Using GPAW at the PBEsol level, we calculated the mean nearest-neighbour distance and band gap of 14 crystals that contain barium. The table summarizes the results.

```
crystal                   mean nearest-neighbour distance (Å)  band gap (eV)
BaSnTeO2 (P4/mmm)                                      2.5123            0.0
BaAlSi (P-6m2)                                         2.8351            0.0
Ba3MgNb2O9 (P-3m1)                                     2.1548            2.8
Ba2Ge3 (Imm2)                                          2.8323            0.0
CsBaI2Cl (Pmmm)                                        3.3813            3.5
Ba2HgBi2 (Ibam)                                        3.1663            0.0
BaTiS3 (P4mm)                                          2.5366            0.0
BaCaTi2O6 (P4mm)                                       2.0638            1.8
BaSc2SnO6 (R32)                                        2.0475            1.2
Ba2CoMoO6 (Fm-3m)                                      2.1266            0.0
Ba2Cu2SbP (P-6m2)                                      2.7841            0.0
BaCaZr2O6 (Cmmm)                                       2.1918            3.1
BaSrHfPbO6 (F-43m)                                     2.2456            2.6
BaWO3 (cubic perovskite)                               2.1796            0.0
```

Across these crystals, the band gap does not follow the mean nearest-neighbour distance in any evident way. The mean nearest-neighbour distance of Ba3MgNb2O9, 2.1548 Å, is close to that of BaWO3, 2.1796 Å. Their band gaps, 2.8 eV and 0.0 eV, are not.